Calculations were carried out with CP2K at the PBEsol level for 7 films that contain indium. The ionisation energy, band gap and electron affinity obtained are listed below. The geometries used were obtained from a preceding relaxation with r2SCAN.

```
crystal,crystal structure,film,ionisation energy (eV),band gap (eV),electron affinity (eV)
In2O3(0001),R-3c,9.7 Å,6.46,1.4,5.09
InGaZnO4(11-20),R3m,6.6 Å,6.35,1.5,4.83
In3P2N(11-20),P3m1,3.9 Å,5.59,1.6,3.97
GaInAs2(100),Pmn2_1,8.3 Å,5.15,1.2,3.93
AlInCu2O4(10-10),P-3m1,5.3 Å,5.00,0.5,4.54
Al2InSb3(100),I-4m2,8.9 Å,4.73,0.7,4.06
Na3In2CoO6(010),C2/m,4.7 Å,3.54,0.3,3.24
```

- The largest band gap in the table is found for In3P2N(11-20) (1.6 eV), and the smallest for Na3In2CoO6(010) (0.3 eV).
- Crystals with a larger band gap tend to have a higher ionisation energy as well.
- In3P2N(11-20) goes against this: its band gap is larger than that of In2O3(0001) (1.6 eV against 1.4 eV), yet its ionisation energy is lower (5.59 eV against 6.46 eV).